Computed heat capacity at 300 K, density, Grüneisen parameter and entropy at 298 K of crystals of space group I4/mmm

The following table presents the heat capacity at 300 K, density, Grüneisen parameter and entropy at 298 K of 6 crystals of space group I4/mmm, as calculated with PBEsol using VASP 6.6.1.

```
crystal   isobaric heat capacity at 300 K (J/(K·mol of atoms))  density (g/cm³)  Grüneisen parameter at 300 K  entropy at 298 K (J/(K·mol of atoms))
TiH2                                                       9.3              4.0                         1.118                                   8.90
K2HgO2                                                    23.2              4.9                         1.425                                  34.59
Ti4Al3Cu                                                  23.4              4.6                         1.466                                  26.42
YRu2Ge2                                                   23.8              8.4                         1.543                                  32.41
SrCd2Ge2                                                  25.3              6.5                         1.694                                  45.61
ScAg2                                                     24.7              8.0                         1.888                                  37.88
```

The values of the density span the interval between 4.0 g/cm³, found for TiH2, and 8.4 g/cm³, found for YRu2Ge2. In general, the density tends to be higher where the Grüneisen parameter is larger. Ti4Al3Cu and K2HgO2 do not follow the tendency. The Grüneisen parameter is 1.466 for Ti4Al3Cu and 1.425 for K2HgO2, so larger for Ti4Al3Cu, while the density of Ti4Al3Cu (4.6 g/cm³) is lower than that of K2HgO2 (4.9 g/cm³).